I have now computed formation energy, volume per atom and maximum atomic spin moment for 8 crystals of space group Immm with PBE, running VASP, and the results are collected in the following table. I list the mean atomic mass for reference. It comes from the chemical formula, not from the calculations.

```
crystal       formation energy (eV/atom)  volume per atom (Å³)  mean atomic mass (u)  max. spin moment of an atom (μB)
HfNb2Ga6Fe3                       -0.316                 15.10                    79                               1.7
Sc3Ni4Si2Ge2                      -0.825                 14.68                    52                               0.0
ZrCr6Al4Ga2                       -0.139                 14.42                    50                               0.1
HfCoSi2                           -0.719                 13.98                    73                               0.0
ZrGa6Fe6                          -0.303                 13.86                    65                               1.9
YFe10W2                           -0.005                 13.31                    78                               2.5
YFe10Ge2                          -0.153                 13.11                    61                               2.5
Zr3V2MnB6                         -0.233                 11.91                    41                               2.1
```

Broadly, a crystal with a larger volume per atom has a smaller maximum atomic spin moment in these results. The trend fails for HfNb2Ga6Fe3 and HfCoSi2. HfNb2Ga6Fe3 leads in volume per atom, 15.10 Å³ to 13.98 Å³, and yet its maximum atomic spin moment of 1.7 μB is larger than the 0.0 μB of HfCoSi2. I compared HfCoSi2 and ZrGa6Fe6, whose volume per atom is almost the same at 13.98 Å³ and 13.86 Å³. Their maximum atomic spin moment, however, is clearly different, 0.0 μB for the first and 1.9 μB for the second.